## Mean nearest-neighbour distance and surface energy in films that contain indium

This table gives mean nearest-neighbour distance and surface energy for 11 films that contain indium, all values calculated with r2SCAN+D3(BJ)-ATM in the unnamed plane-wave code.

| crystal | crystal structure | film | mean nearest-neighbour distance (Å) | surface energy (J/m²) |
|---|---|---|---|---|
| AlGaInP3(11-20) | P3m1 | 4.0 Å | 2.320 | 0.8 |
| Al2GaInN4(100) | I-4 | 11.4 Å | 1.880 | 3.0 |
| Sc3InN4(110) | P4/mmm | 9.1 Å | 2.200 | 1.4 |
| GaInF6(11-20) | R-3 | 12.9 Å | 1.888 | 0.9 |
| In4AsP3(11-20) | P3m1 | 10.5 Å | 2.538 | 0.7 |
| InN(10-10) | wurtzite | 12.3 Å | 2.109 | 1.6 |
| ScInN2(110) | P4/mmm | 11.5 Å | 2.238 | 1.3 |
| Al3InBAs5(11-20) | R3m | 3.9 Å | 2.292 | 0.6 |
| In2AgAsSe2(100) | I-4m2 | 8.5 Å | 2.580 | 0.5 |
| GaIn4P5(11-20) | R3m | 4.1 Å | 2.427 | 0.7 |
| GaInSb2(100) | Pmn2_1 | 8.9 Å | 2.685 | 0.6 |

In2AgAsSe2(100) has the lowest surface energy (0.5 J/m²), and Al2GaInN4(100) the highest (3.0 J/m²). The mean nearest-neighbour distance broadly runs against the surface energy: crystals whose surface energy is higher mostly have a smaller mean nearest-neighbour distance.

Sc3InN4(110) departs from this: its surface energy is higher than that of GaInF6(11-20) (1.4 J/m² against 0.9 J/m²), yet its mean nearest-neighbour distance is larger (2.200 Å against 1.888 Å). For the 4 crystals that contain nitrogen, the mean surface energy is 1.8 J/m², against 0.7 J/m² for the others.